We collect here the change in volume per atom and distance to the site's neighbours of 8 point defects in crystals that contain iron. PBEsol calculations in VASP 6.6.1 provide every value.

```
crystal	crystal structure	defect	change in volume (%)	mean distance to neighbours (Å)
SrFeO2	P4/mmm	Ga-doped, cell of 32 atoms	1.023	1.9652
GeFe2O4	spinel	Bi-doped, cell of 28 atoms	5.867	2.1799
FeNi6Pt	Fm-3m	Co-doped, cell of 32 atoms	-1.532	2.4476
FeNi3	I4/mmm	Mo-doped, cell of 32 atoms	0.977	2.4921
Fe	bcc	6.25% Ta	3.806	2.4934
TiFe2Sn	Heusler	In-doped, cell of 32 atoms	0.088	2.5955
Fe2PtRu	P4/mmm	Ag-doped, cell of 32 atoms	0.993	2.6850
Fe3Sn	P6_3/mmc	25% Pb	1.833	2.7288
```

Across the table, the change in volume per atom and the distance to the site's neighbours appear unrelated. Of all entries, Bi-doped GeFe2O4 shows the largest change in volume per atom (5.867 %), while Co-doped FeNi6Pt shows the smallest (−1.532 %).